Crystals with the rutile structure that contain oxygen, calculated formation energy, density and lattice parameter a

For 7 crystals with the rutile structure that contain oxygen, the table lists formation energy, density and lattice parameter a as calculated at the SCAN level in VASP. The mean atomic mass needs no calculation. I derived it from the formula of each crystal.

| crystal | mean atomic mass (u) | formation energy (eV/atom) | density (g/cm³) | a (Å) |
|---|---|---|---|---|
| IrO2 | 74.74 | −0.94 | 11.7 | 4.4790 |
| WO2 | 71.95 | −1.98 | 10.9 | 4.9638 |
| HfO2 | 70.16 | −3.88 | 9.5 | 4.8019 |
| SnO2 | 50.24 | −1.93 | 6.9 | 4.7542 |
| RuO2 | 44.36 | −1.24 | 7.1 | 4.4717 |
| GeO2 | 34.88 | −1.87 | 6.2 | 4.4037 |
| SiO2 | 20.03 | −2.96 | 4.3 | 4.1775 |

Crystals with a larger lattice parameter a mostly have a higher mean atomic mass as well. The tendency does not hold for HfO2 and IrO2. Although HfO2 has the larger lattice parameter a, 4.8019 Å compared with 4.4790 Å, its mean atomic mass of 70.16 u is lower than the 74.74 u of IrO2. With lattice parameter a values of 4.4790 Å and 4.4717 Å, IrO2 and RuO2 are almost equal in this respect, yet their mean atomic mass differs clearly: 74.74 u against 44.36 u. The series SiO2 4.1775 Å, GeO2 4.4037 Å, SnO2 4.7542 Å changes only one element, down the group, and the lattice parameter a increases each time. I find the largest value of lattice parameter a for WO2, 4.9638 Å, and the smallest for SiO2, 4.1775 Å.